## Values of distance to the site's neighbours, change in volume per atom and density of states near the Fermi level for a set of point defects in crystals that contain calcium

We look at 11 point defects in crystals that contain calcium in this table. The columns hold the distance to the site's neighbours, change in volume per atom and density of states near the Fermi level. Every value was calculated with GPAW 26.7.0 using PBEsol.

```
crystal	crystal structure	defect	mean distance to neighbours (Å)	change in volume (%)	DOS within 0.4 eV of the Fermi level (states/eV per atom)
CaLi2ZrAs4	P4mm	25% Mg	2.664	1.7	0.26
Ca3Hf3Sn2C2	P-4m2	16.7% Ta	2.262	-1.4	0.48
CaHfCu7Hg3	Pm	14.3% Ag	2.777	3.4	0.48
Ca2CuGe	Amm2	25% Cd	2.690	3.2	0.64
CaMg2	P6_3/mmc	Zr-doped, cell of 36 atoms	3.533	-2.3	0.73
CaAl2Si2	P-3m1	Ge-doped, cell of 30 atoms	2.563	0.2	0.15
CaCo2As2	I4/mmm	10% Cu	2.376	0.8	0.66
CaCdPb	P-62m	16.7% Sc	3.547	-1.7	0.30
Ca2N	R-3m	25% C	2.460	4.8	0.41
Ca2P	R-3m	25% O, −1% biaxial strain in the (0001) plane	2.564	-5.5	0.51
CaBe2Ge2	P4/nmm	In-doped, cell of 30 atoms	2.510	1.7	0.18
```

In this table, knowing the density of states near the Fermi level of a crystal tells you little about its change in volume per atom. The two are not clearly linked. In this set, Ca2N with 25% C has the largest change in volume per atom: 4.8 %. Ca2P with 25% O lies at the other end, with -5.5 %.